Table of density of states near the Fermi level and net spin moment per atom for films that contain nickel

The following table reports calculated density of states near the Fermi level and net spin moment per atom for 17 films that contain nickel. The calculations were made with PBEsol, and SIESTA was used throughout. These calculations start from structures that had been relaxed with PBE.

```
crystal          crystal structure                     film  DOS within 0.2 eV of the Fermi level (states/eV per atom)  net moment per atom (μB)
Fe4Ni(010)                    Fmmm                    6.0 Å                                                       0.97                       2.3
MnFeNi2(100)                 I-4m2                    7.1 Å                                                       1.01                       2.0
Fe3Ni2(100)                   C2/m                   11.6 Å                                                       1.06                       1.9
FeNi(101)                   P4/mmm                    4.1 Å                                                       1.14                       1.8
Fe2Co2NiPt(110)             P4/mmm                    4.1 Å                                                       0.78                       1.8
Fe2NiRu(110)                P4/mmm                    8.4 Å                                                       1.41                       1.7
Fe2Ni3(100)                   C2/m                   10.8 Å                                                       1.07                       1.5
FeNi3(100)                  I4/mmm                    7.1 Å                                                       1.16                       1.2
CoNiRu(11-20)                 P3m1                    5.2 Å                                                       1.72                       0.8
CoNiCu(110)                   I4mm                    7.1 Å                                                       1.14                       0.8
AlCo2Ni2Pt(001)                  –  13 Å, Al at the surface                                                       1.16                       0.8
Ni3Pt(100)                    C2/m                    8.5 Å                                                       1.72                       0.6
NiPt(100)                     C2/m                   13.1 Å                                                       1.67                       0.6
NiPd(11-20)                   R-3m                    9.4 Å                                                       1.73                       0.5
CoNi3B2(110)                  Fmm2                    3.6 Å                                                       0.96                       0.3
BaCoNiAs2(100)               I-4m2                    4.0 Å                                                       0.78                       0.2
Al2CoNi(110)                P4/mmm                    6.1 Å                                                       0.61                       0.0
```

The largest net spin moment per atom in the table belongs to Fe4Ni(010) (2.3 μB). The smallest is that of Al2CoNi(110) (0.0 μB). Within this set of crystals, the net spin moment per atom shows no evident dependence on the density of states near the Fermi level. With respect to density of states near the Fermi level, FeNi(101) and AlCo2Ni2Pt(001) are almost alike, at 1.14 states/eV per atom and 1.16 states/eV per atom. With respect to net spin moment per atom, they are not: 1.8 μB against 0.8 μB.